Calculated formation energy and mean nearest-neighbour distance, crystals that contain silicon

The following table holds formation energy and mean nearest-neighbour distance of 11 crystals that contain silicon, as computed with r2SCAN in VASP.

```
crystal	structure	formation energy (eV/atom)	mean nearest-neighbour distance (Å)
SiSn3O8	Immm	-2.061	1.9009
Ti3Co3Si2Ge	P-6	-0.686	2.4036
HfTi3Si4Ge4	C2	-0.430	2.5737
HfTi2MoSi8	Pm	-0.420	2.5029
CoNiPd2Si8	Pmmm	-0.275	2.3445
ZrSiC2	Pm	-0.247	1.9696
SiGe2	Imm2	0.011	2.4076
Si5C3	Pm	0.148	1.8424
Si4GeSn	Cm	0.183	2.3958
Si3SnC2	P321	0.312	1.9229
Si5Sn3	R3	0.335	2.4766
```

We find no clear link between the mean nearest-neighbour distance and the formation energy for these crystals.